Results for sheets that contain chlorine: band gap, maximum atomic spin moment and layer spacing

The table below lists the band gap, maximum atomic spin moment and layer spacing of 6 sheets that contain chlorine, which I calculated with rev-vdW-DF2 in VASP 6.6.1.

| crystal | form | band gap (eV) | max. spin moment of an atom (μB) | layer spacing (Å) |
|---|---|---|---|---|
| FeCl2 | 4 layers | 0.000 | 3.498 | 5.8982 |
| Fe2PCl | 3 layers | 0.000 | 2.161 | 5.6956 |
| CrPCl | turned 180°, P over Cl | 0.000 | 2.348 | 5.8744 |
| Cr3InCl4O4 | 2 layers | 0.719 | 2.850 | 7.9183 |
| CrAlCl2O2 | 2 layers | 0.830 | 2.809 | 7.7985 |
| NiCl2 | 4 layers | 0.852 | 1.423 | 5.7067 |

Broadly, I see layer spacing and maximum atomic spin moment rising and falling together here, in the sense that a larger layer spacing tends to come with a larger maximum atomic spin moment. Not every pair fits. For Cr3InCl4O4 and FeCl2 the layer spacing is 7.9183 Å and 5.8982 Å, the maximum atomic spin moment 2.850 μB and 3.498 μB, so Cr3InCl4O4 has the smaller maximum atomic spin moment in spite of its larger layer spacing. The layer spacing ranges from 5.6956 Å for Fe2PCl up to 7.9183 Å for Cr3InCl4O4. For FeCl2 and CrPCl the layer spacing is nearly the same, 5.8982 Å and 5.8744 Å, whereas the maximum atomic spin moment is clearly different, 3.498 μB and 2.348 μB. Of the crystals in the table, 3 contain chromium. Their mean layer spacing is 7.1971 Å, against 5.7668 Å for the remaining ones.